**Band gaps of crystals of two elements**

Calculated with RPBE+D3 in GPAW 26.7.0: band gaps for 9 crystals of two elements. Before these runs, each structure was relaxed with PBEsol. Mean atomic mass is not a calculated result. It follows from the formula.

| crystal | structure | band gap (eV) | mean atomic mass (u) |
|---|---|---|---|
| InBi | Pmmn | 0.0 | 161.9 |
| LiAu3 | Cu3Au type | 0.0 | 149.5 |
| InAs | zinc blende | 0.0 | 94.9 |
| SrIn2 | P6_3/mmc | 0.0 | 105.8 |
| Sn3N4 | P6_3/m | 0.2 | 58.9 |
| BaTe | rock salt | 1.6 | 132.5 |
| SiC | P6_3mc | 2.1 | 20.0 |
| Si3N4 | P6_3/m | 4.4 | 20.0 |
| SiO2 | P3_121 | 6.1 | 20.0 |

On the whole, band gap runs against mean atomic mass: the higher the mean atomic mass, the smaller the band gap, with exceptions. One exception: the mean atomic mass of BaTe is higher than that of InAs, 132.5 u against 94.9 u, yet its band gap, 1.6 eV, is larger than 0.0 eV. For the 3 crystals that contain silicon, mean band gap is 4.2 eV. For all others it is 0.3 eV.

Band gaps from RPBE+D3 are usually smaller than measured ones.